### Calculated band gap, density and lattice parameter a of crystals of space group R-3m that contain bismuth

The table below lists the band gap, density and lattice parameter a of 8 crystals of space group R-3m that contain bismuth, as calculated with LDA in VASP 6.6.1.

```
crystal  band gap (eV)  density (g/cm³)  a (Å)
Bi2S3            0.312            6.922   3.98
AgBiF4           2.116            7.482   4.03
AgBiO2           0.706            8.202   3.62
InBi             0.000            9.700   3.42
Bi               0.000           10.322   4.50
MgZrBi2          0.000            8.407   4.10
LiBiF4           4.158            6.335   4.00
Bi2Te2S          0.000            7.841   4.22
```

The lowest density is obtained for LiBiF4, with 6.335 g/cm³, and the highest for Bi, with 10.322 g/cm³. Crystals with a larger band gap mostly have a lower density. AgBiF4 and Bi2S3 run against this tendency. Although AgBiF4 has the larger band gap (2.116 eV, compared with 0.312 eV for Bi2S3), its density of 7.482 g/cm³ is higher than the 6.922 g/cm³ of Bi2S3.